**Table of density of states near the Fermi level and Fermi velocity for crystals that contain carbon**

Using VASP with LAK, I obtained density of states near the Fermi level and Fermi velocity for 7 crystals that contain carbon. These are listed in the table. I took the crystal structures from a previous relaxation with PBEsol. I did not calculate the mean atomic mass. It is taken from the formula of each crystal.

```
crystal,DOS within 0.2 eV of the Fermi level (states/eV per atom),mean Fermi velocity (×10⁵ m/s),mean atomic mass (u)
TiVCN (R3m),0.40,4.511,31.2
MoSiC2 (P-4m2),0.67,3.785,37.0
TaWC2 (R-3m),0.35,7.907,97.2
HfTaCN (P3m1),0.17,5.250,96.4
MoSiC (I4mm),0.36,4.992,45.3
TiVC2 (R-3m),0.40,4.449,30.7
Ti2CO (R-3m),0.40,4.975,30.9
```

Sorting by density of states near the Fermi level shows a tendency: the crystals with a higher density of states near the Fermi level mostly have a lower Fermi velocity. TaWC2 and HfTaCN are an exception. TaWC2 has the higher density of states near the Fermi level (0.35 states/eV per atom against 0.17 states/eV per atom). Yet its Fermi velocity is higher, at 7.907 ×10⁵ m/s against 5.250 ×10⁵ m/s. I find the highest Fermi velocity for TaWC2 (7.907 ×10⁵ m/s) and the lowest for MoSiC2 (3.785 ×10⁵ m/s).